### Formation energy and volume per atom: results for crystals that contain molybdenum

We ran rVV10 calculations in the unnamed code for 13 crystals that contain molybdenum. The table shows the resulting formation energy and volume per atom. The column with mean atomic mass needs no calculation. The formula fixes it.

\begin{tabular}{lrrr}
\hline
crystal & formation energy (eV/atom) & volume per atom (Å³) & mean atomic mass (u) \\
\hline
MoTeO6 (P2\_1/m) & -1.3158 & 12.77 & 39.9 \\
MoO3 (Cmcm) & -2.0664 & 12.85 & 36.0 \\
WMoO6 (P2\_1/m) & -2.1745 & 12.88 & 47.0 \\
Mo4TeS7 (P3m1) & -0.8384 & 19.41 & 61.3 \\
ZrMoS4 (P2/m) & -1.1235 & 20.42 & 52.6 \\
TiMo2Sn2S10 (P-3m1) & -0.6976 & 20.71 & 53.2 \\
W3MoTeSe7 (Cm) & -0.4281 & 22.06 & 110.7 \\
PtMo3Te2Se6 (Pm) & -0.3133 & 23.07 & 101.0 \\
VMo3Te5S3 (Pm) & -0.4201 & 23.32 & 89.4 \\
MoSnSe4 (P-6m2) & -0.2249 & 23.91 & 88.4 \\
Zr2MoSe6 (C2/m) & -0.9466 & 24.24 & 83.6 \\
MoTeSe (Pnma) & -0.3723 & 24.28 & 100.8 \\
VMoI6 (P-31m) & -0.7044 & 34.95 & 113.5 \\
\hline
\end{tabular}

Where the formation energy is higher, the mean atomic mass is usually higher too. Not all crystals follow this. MoSnSe4 has a higher formation energy than VMoI6, -0.2249 eV/atom against -0.7044 eV/atom. Its mean atomic mass, 88.4 u, is still lower than the 113.5 u of VMoI6. The formation energy is highest for MoSnSe4, with -0.2249 eV/atom, and lowest for WMoO6, with -2.1745 eV/atom. The 3 crystals that contain oxygen have a mean formation energy of -1.8522 eV/atom. For the others, the mean is -0.6069 eV/atom.